For 12 crystals of space group C2 that contain oxygen, the volume per atom, density and bulk modulus were calculated with rigid-ion Morse, using LAMMPS 22 Jul 2025, and are collected in the following table.

```
crystal        volume per atom (Å³)  density (g/cm³)  bulk modulus (GPa)
Zr6SiGeO16                     11.2             5.60              245.95
MgZn5O6                        11.7             5.28              146.07
Ca2SiGeSn2O10                  12.9             4.67              114.77
ZnSi2SnO7                      11.5             4.64              159.15
CaZn2O3                        13.5             4.50              116.25
TiGe4SnO12                     13.3             4.50              111.78
ZnSi2GeO7                      10.4             4.44              179.28
Ca2ZnCoSi4O12                  11.2             3.77              103.99
Mg3ZnSi4O12                    11.1             3.32               97.16
SnSiO4                         19.9             2.94               46.88
Ti2GeO6                        18.5             2.64               54.67
SiO2                           17.9             1.86               57.32
```

The bulk modulus and the density broadly rise together: the crystals with a higher bulk modulus mostly have a higher density. Against this tendency, ZnSi2GeO7 has a higher bulk modulus than Ca2SiGeSn2O10 (179.28 GPa against 114.77 GPa) and still a lower density (4.44 g/cm³ against 4.67 g/cm³). Another case of this kind is given by SiO2 and SnSiO4. The bulk modulus of SiO2 is higher, at 57.32 GPa against 46.88 GPa, but the density of SiO2 is lower, with 1.86 g/cm³ compared with 2.94 g/cm³ for SnSiO4. The bulk modulus is highest for Zr6SiGeO16 (245.95 GPa) and lowest for SnSiO4 (46.88 GPa).